This table lists the mean nearest-neighbour distance and energy above the bulk of 10 sheets that contain lead, which I calculated with rev-vdW-DF2 in Quantum ESPRESSO.

| crystal | form | mean nearest-neighbour distance (Å) | energy above the bulk (J/m²) |
|---|---|---|---|
| PbIBr | 3 layers | 3.13 | 0.20 |
| PbBr2 | single layer | 3.06 | 0.16 |
| SrPbPI | 2 layers | 3.00 | 0.60 |
| HgPbTe2 | 2 layers | 2.92 | 0.29 |
| TiPbTe3 | single layer | 2.88 | 0.36 |
| GeSnPb2S4 | single layer | 2.59 | 0.64 |
| SiPbSbAs | single layer | 2.53 | 0.19 |
| TiPbCl6 | 2 layers | 2.42 | 0.19 |
| PbO | 4 layers | 2.34 | 0.30 |
| SnPb3O4 | single layer | 2.28 | 0.33 |

I find the largest mean nearest-neighbour distance for PbIBr (3.13 Å) and the smallest mean nearest-neighbour distance for SnPb3O4 (2.28 Å). Knowing the energy above the bulk of a crystal in this table tells little about its mean nearest-neighbour distance.